### Calculated change in volume per atom and distance to the site's neighbours of gallium-doped crystals

For 8 gallium-doped crystals, we calculated the change in volume per atom and distance to the site's neighbours with r2SCAN, using the unnamed plane-wave code, and the results are collected in the table below.

| crystal | crystal structure | defect | change in volume (%) | mean distance to neighbours (Å) |
|---|---|---|---|---|
| ZnCu2GeTe4 | I-4 | Ga-doped, cell of 40 atoms | -0.377 | 2.64 |
| MoSi2 | P6_222 | Ga-doped, cell of 27 atoms | 0.716 | 2.64 |
| TaC | rock salt | Ga-doped, cell of 54 atoms | -0.125 | 2.21 |
| SiO2 | C2 | Ga-doped, cell of 24 atoms | 2.244 | 1.82 |
| PbS | rock salt | Ga-doped, cell of 32 atoms | -1.846 | 2.82 |
| Mg3Sb2 | P-3m1 | Ga-doped, cell of 45 atoms | -0.274 | 2.96 |
| Si3Ge5 | P3m1 | Ga-doped, cell of 72 atoms | 0.004 | 2.41 |
| Mg3Zn2O5 | Immm | Ga-doped, cell of 50 atoms | 1.137 | 2.05 |

The largest change in volume per atom in the table belongs to Ga-doped SiO2 (2.244 %), and the smallest belongs to Ga-doped PbS (-1.846 %). As a rule, though not without exceptions, a larger distance to the site's neighbours goes along with a smaller change in volume per atom in this set. Compare Ga-doped MoSi2 with Ga-doped TaC. The distance to the site's neighbours is larger for Ga-doped MoSi2 (2.64 Å against 2.21 Å), but the change in volume per atom of Ga-doped MoSi2 is larger (0.716 % against -0.125 %). The 3 crystals that contain silicon have a mean change in volume per atom of 0.988 %, while the others average -0.297 %.